Data set of crystals that contain lithium: minimum optical phonon frequency, maximum zone-centre phonon frequency without LO shift and c-axis lattice thermal conductivity at 300 K

The minimum optical phonon frequency, maximum zone-centre phonon frequency without LO shift and c-axis lattice thermal conductivity at 300 K listed here for 7 crystals that contain lithium are calculated values. We obtained them with PET-MAD-S 1.6 in UPET.

| crystal | min. optical phonon at Γ (cm⁻¹) | max. phonon at Γ, no LO shift (cm⁻¹) | c-axis lattice thermal conductivity at 300 K (W/(m K)) |
|---|---|---|---|
| BaLiBi (P-6m2) | 69.3 | 317.6 | 3 |
| BaLiAs (P-6m2) | 85.6 | 345.4 | 4 |
| BaLiP (P-6m2) | 116.0 | 359.3 | 4 |
| LiCoO2 (R-3m) | 229.4 | 600.9 | 7 |
| LiGaSe2 (I-42d) | 73.2 | 339.4 | 12 |
| LiAlGeO4 (I-4) | 227.1 | 835.7 | 17 |
| LiBC (P6_3/mmc) | 171.4 | 1059.9 | 18 |

The highest c-axis lattice thermal conductivity at 300 K here is that of LiBC, 18 W/(m K), and the lowest is that of BaLiBi, 3 W/(m K). As a rule, the c-axis lattice thermal conductivity at 300 K is higher where the maximum zone-centre phonon frequency without LO shift is higher. This is a tendency, not a strict law.

BaLiP and LiGaSe2 are an example where the tendency fails: the maximum zone-centre phonon frequency without LO shift of BaLiP is higher (359.3 cm⁻¹ against 339.4 cm⁻¹), and still its c-axis lattice thermal conductivity at 300 K, 4 W/(m K), is lower than the 12 W/(m K) found for LiGaSe2. Of the crystals in the table, 3 contain barium. Their c-axis lattice thermal conductivity at 300 K averages 4 W/(m K), while the other crystals average 14 W/(m K).